Calculated ionisation energy and mean nearest-neighbour distance for films with (11-20) faces

Here you find 16 films with (11-20) faces, each with its ionisation energy and mean nearest-neighbour distance. These numbers come from HSE06 calculations run in the unnamed code.

```
crystal,crystal structure,film,ionisation energy (eV),mean nearest-neighbour distance (Å)
MgCN2(11-20),P6_3/mmc,6.5 Å,6.277,1.4347
ZnSiO3(11-20),R-3,9.5 Å,8.231,1.7650
CoAs2O6(11-20),P-31m,9.6 Å,8.415,1.7950
Y2ZnNiO6(11-20),R-3,10.9 Å,7.305,1.9321
SrTa2O6(11-20),P-31m,5.3 Å,7.678,1.9358
InBiO3(11-20),R3c,11.7 Å,6.800,2.1046
ZnAlPS(11-20),R3m,17.2 Å,6.333,2.3123
Zn2BeTeSe2(11-20),P3m1,6.0 Å,6.194,2.3278
CaCu2S2(11-20),P-3m1,3.8 Å,4.684,2.3452
Zn4CdTeSe4(11-20),R3m,4.1 Å,6.332,2.4286
ZnInAsSe(11-20),R3m,4.2 Å,5.901,2.4526
ZnTe(11-20),P6_422,9.2 Å,5.185,2.6249
SrMg2As2(11-20),P-3m1,8.8 Å,4.638,2.7201
Mg2CdHgTe4(11-20),P3m1,6.9 Å,5.930,2.7569
BaMg2As2(11-20),P-3m1,13.4 Å,4.402,2.7772
CsIBr2(11-20),R-3m,9.6 Å,6.560,2.9670
```

On the whole, a larger mean nearest-neighbour distance tends to come with a lower ionisation energy. CsIBr2(11-20) and CaCu2S2(11-20) go against this tendency. With a mean nearest-neighbour distance of 2.9670 Å, CsIBr2(11-20) is above CaCu2S2(11-20) (2.3452 Å), while the ionisation energy of CsIBr2(11-20), 6.560 eV, is higher than that of CaCu2S2(11-20), 4.684 eV. CoAs2O6(11-20) has the highest ionisation energy of all entries (8.415 eV), while BaMg2As2(11-20) has the lowest (4.402 eV). Averaged over the 5 crystals that contain oxygen, the ionisation energy is 7.686 eV. For the remaining crystals the mean is 5.676 eV. Compare ZnAlPS(11-20) and CaCu2S2(11-20): with a mean nearest-neighbour distance of 2.3123 Å and 2.3452 Å, they are very close, yet the ionisation energy is 6.333 eV for one and 4.684 eV for the other.